Table of defect formation energy and gap between filled and empty levels for point defects in crystals that contain boron

Calculations with r2SCAN in the unnamed plane-wave code gave the defect formation energy and gap between filled and empty levels shown here. The table contains 11 point defects in crystals that contain boron.

| crystal | crystal structure | defect | defect formation energy (eV) | gap between filled and empty levels (eV) |
|---|---|---|---|---|
| NaMgBO3 | C2/c | B vacancy, cell of 35 atoms | 10.6 | 0.769 |
| BN | wurtzite | B vacancy, cell of 47 atoms | 7.9 | 1.062 |
| Al3BN4 | Cmc2_1 | Cu interstitial, cell of 33 atoms | 6.6 | 0.397 |
| B4C | R-3m | B vacancy (next to 5 B and 1 C), cell of 59 atoms | 4.5 | 0.409 |
| Al3B2AsP4 | R3m | P vacancy (site 3 of 4), cell of 39 atoms | 3.6 | 0.000 |
| GaBO3 | R-3c | Ga-on-B antisite, cell of 40 atoms | 3.3 | 4.720 |
| AlGaBAs3 | P3m1 | Ga vacancy, cell of 23 atoms | 3.1 | 0.000 |
| BPO4 | I-4 | O interstitial, cell of 49 atoms | 2.9 | 5.640 |
| Ga2BP3 | Cc | B-on-Ga antisite (site 1 of 2), cell of 36 atoms | 1.1 | 1.328 |
| Ga4BSb2As3 | R3m | H interstitial, cell of 41 atoms | 0.7 | 0.000 |
| Al2Ga3BSb5As | Cm | H interstitial, cell of 25 atoms | 0.3 | 0.000 |

Among these crystals, the defect formation energy is highest for the B vacancy in NaMgBO3 (10.6 eV). It is lowest for the H interstitial in Al2Ga3BSb5As (0.3 eV). These data show no clear dependence of the gap between filled and empty levels on the defect formation energy. The 5 crystals that contain gallium have a mean defect formation energy of 1.7 eV. The other crystals have a mean of 6.0 eV.